Volume per atom, density and density of states near the Fermi level, crystals with the rock-salt structure

The table lists volume per atom, density and density of states near the Fermi level for 7 crystals with the rock-salt structure, calculated with MS2 in GPAW 26.7.0. The mean atomic mass is fixed by the formula and is not a result of the runs.

| crystal | volume per atom (Å³) | density (g/cm³) | DOS within 0.2 eV of the Fermi level (states/eV per atom) | mean atomic mass (u) |
|---|---|---|---|---|
| LaS | 25.2 | 5.64 | 0.533 | 85.5 |
| TiN | 9.5 | 5.41 | 0.401 | 30.9 |
| ZrN | 11.9 | 7.34 | 0.327 | 52.6 |
| ScSb | 24.9 | 5.55 | 0.162 | 83.4 |
| LaSb | 34.1 | 6.34 | 0.136 | 130.3 |
| YSb | 29.2 | 5.99 | 0.136 | 105.3 |
| YAs | 24.4 | 5.57 | 0.095 | 81.9 |

The largest volume per atom belongs to LaSb (34.1 Å³), the smallest volume per atom to TiN (9.5 Å³). Every crystal holds the same rank in volume per atom as in mean atomic mass.

In the series ScSb 24.9 Å³, YSb 29.2 Å³, LaSb 34.1 Å³, one element moves down its group and volume per atom increases at every step. Crystals that contain antimony (3 of them) average 29.4 Å³ in volume per atom. The others average 17.8 Å³.